Calculated mean nearest-neighbour distance and formation energy of crystals that contain lanthanum

For 12 crystals that contain lanthanum, the table gives the mean nearest-neighbour distance and formation energy as we calculate them with MACE-MPA-0, using MACE. Unlike the other columns, the mean atomic mass follows directly from the formula.

| crystal | mean nearest-neighbour distance (Å) | mean atomic mass (u) | formation energy (eV/atom) |
|---|---|---|---|
| La10Sn6ICl (P-31m) | 3.265 | 125.8 | -0.993 |
| LaYBr6 (P-6) | 2.952 | 88.4 | -2.105 |
| LaMnFe (Imma) | 2.786 | 83.2 | 0.126 |
| La2Se2O (P2_1/c) | 2.656 | 90.4 | -2.639 |
| LaCo2Ge2 (I4/mmm) | 2.534 | 80.4 | -0.601 |
| LaDyRu6B4 (P6/mmm) | 2.340 | 79.3 | -0.439 |
| La2YScO6 (P3m1) | 2.299 | 50.8 | -3.524 |
| LaScO3 (cubic perovskite) | 2.205 | 46.4 | -3.491 |
| KLaRu2O6 (I-42m) | 2.118 | 47.6 | -1.821 |
| LaTaO4 (I-4m2) | 2.051 | 64.0 | -3.329 |
| LaYGe2O7 (C2) | 1.869 | 44.1 | -2.762 |
| LaHO2 (P2_1/m) | 1.699 | 43.0 | -2.769 |

- The mean nearest-neighbour distance is largest for La10Sn6ICl, at 3.265 Å, and smallest for LaHO2, at 1.699 Å.
- We see mean nearest-neighbour distance and mean atomic mass move together in most rows: a crystal with a larger mean nearest-neighbour distance usually has a higher mean atomic mass.
- The tendency does not hold for LaScO3 and LaTaO4. Although LaScO3 has the larger mean nearest-neighbour distance of the two, 2.205 Å against 2.051 Å, its mean atomic mass of 46.4 u is lower than the 64.0 u of LaTaO4.